The gap between filled and empty levels and maximum atomic spin moment shown here for 11 point defects in crystals that contain silicon were obtained by calculation, with HSE06 as the method and VASP as the program. The structures used here were not relaxed with the same method. They had been relaxed earlier with r2SCAN.

| crystal | crystal structure | defect | gap between filled and empty levels (eV) | max. spin moment of an atom (μB) |
|---|---|---|---|---|
| Si3Ge | P3m1 | P-doped, cell of 36 atoms | 0.00 | 0.0 |
| Cd2SiGeO6 | R3 | Bi-doped, cell of 40 atoms | 0.63 | 0.2 |
| Ge2SiN4 | P2_1/m | Ga-doped, cell of 28 atoms | 0.00 | 0.2 |
| SiN2 | Pa-3 | Sb-doped, cell of 24 atoms | 0.84 | 0.3 |
| Si5C3 | P-43m | C interstitial, cell of 33 atoms | 0.94 | 0.4 |
| Mg2SiO4 | spinel | As-doped, cell of 28 atoms | 0.00 | 0.4 |
| Li2SiO3 | Cmc2_1 | B-doped, cell of 36 atoms | 2.46 | 0.4 |
| LaScSi2O7 | C2 | 14.3% N | 2.76 | 0.6 |
| Si2N2O | Cmc2_1 | Rh-doped, cell of 30 atoms | 2.24 | 0.6 |
| Si3N4 | P6_3/m | Nb-doped, cell of 42 atoms | 1.95 | 0.7 |
| HfSiO4 | I4_1/amd | V-doped, cell of 48 atoms | 2.71 | 0.9 |

There is a tendency here: where the maximum atomic spin moment is larger, the gap between filled and empty levels is mostly larger as well. One exception is As-doped Mg2SiO4 compared with Bi-doped Cd2SiGeO6. Although the maximum atomic spin moment of As-doped Mg2SiO4 is larger, at 0.4 μB against 0.2 μB, its gap between filled and empty levels of 0.00 eV is smaller than the 0.63 eV of Bi-doped Cd2SiGeO6. Grouping by whether they contain germanium, we find a mean gap between filled and empty levels of 0.21 eV for the 3 that do and 1.74 eV for those that do not.